For 8 crystals of space group F-43m that contain platinum we calculated the lattice parameter a, elastic constant C12, elastic constant C11 and density with SevenNet-0 in SevenNet 0.13.0, and the results are in the table below.

| crystal | a (Å) | C12 (GPa) | C11 (GPa) | density (g/cm³) |
|---|---|---|---|---|
| Mg2GaPt | 6.4042 | 95 | 82 | 7.9 |
| GaAg2Pt | 6.4176 | 124 | 113 | 12.1 |
| Zn2GaPt | 6.2519 | 126 | 97 | 10.8 |
| MgPt4Sn | 7.5552 | 156 | 171 | 14.2 |
| AlCuAgPt | 6.2115 | 168 | 146 | 10.9 |
| TiCu2Pt | 6.0589 | 180 | 149 | 11.1 |
| TaMnAlPt | 6.1752 | 183 | 194 | 12.9 |
| FePd2Pt | 6.1792 | 189 | 164 | 13.1 |

TaMnAlPt comes out with the highest elastic constant C11, at 194 GPa, while Mg2GaPt has the lowest elastic constant C11, at 82 GPa. There is a rough trend that the density is higher where the elastic constant C11 is higher. The trend breaks for AlCuAgPt and GaAg2Pt. AlCuAgPt has an elastic constant C11 of 146 GPa and GaAg2Pt one of 113 GPa, yet the density is 10.9 g/cm³ for AlCuAgPt and 12.1 g/cm³ for GaAg2Pt, so lower for AlCuAgPt. The 3 crystals that contain gallium have a mean elastic constant C11 of 97 GPa, the others one of 165 GPa.